The table below lists the volume per atom and density of 18 crystals of space group I-4m2, as calculated with r2SCAN in the unnamed code. The mean atomic mass is obtained from the formula, not from the computational results.

```
crystal	mean atomic mass (u)	volume per atom (Å³)	density (g/cm³)
Hf4CN2	107.71	13.6	13.2
NbWO4	56.79	11.2	8.4
TaGaO4	52.44	12.1	7.2
GaIn2Sn3	109.25	26.0	7.0
Zr4CN2	57.85	14.2	6.8
Lu2VAsO8	50.32	12.7	6.6
Ga2InN3	49.38	12.7	6.5
BaMgAgGe2	82.95	23.6	5.8
Ga3In2As5	81.34	25.0	5.4
LaNbSiGeO8	38.38	12.2	5.2
Ti4CN2	33.07	11.0	5.0
Si4Ge5Pb	68.27	23.1	4.9
YNbSiGeSe8	76.19	25.8	4.9
AlGaPN	35.42	12.9	4.5
Si12Sn3C	44.07	21.1	3.5
TiSi4C5	22.03	10.9	3.4
Si12SnC3	30.74	16.8	3.0
Al5As2P3	37.77	21.5	2.9
```

The extremes of the density in this set are Hf4CN2, at 13.2 g/cm³, and Al5As2P3, at 2.9 g/cm³, the former being the highest and the latter the lowest. As a rule, those crystals whose density is higher also have a mean atomic mass that is higher.

An exception is Ga2InN3 compared with YNbSiGeSe8. Its density is higher: 6.5 g/cm³ versus 4.9 g/cm³. Its mean atomic mass is lower: 49.38 u versus 76.19 u. YNbSiGeSe8 has heavier atoms than Ga2InN3 yet is less dense. The larger volume per atom, 25.8 Å³ against 12.7 Å³, accounts for this. Replacing one element by its heavier congeners gives Ti4CN2 5.0 g/cm³, Zr4CN2 6.8 g/cm³, Hf4CN2 13.2 g/cm³, and the density increases each time. Those 6 crystals in the table that contain silicon average 4.2 g/cm³ in density, while the others average 6.6 g/cm³.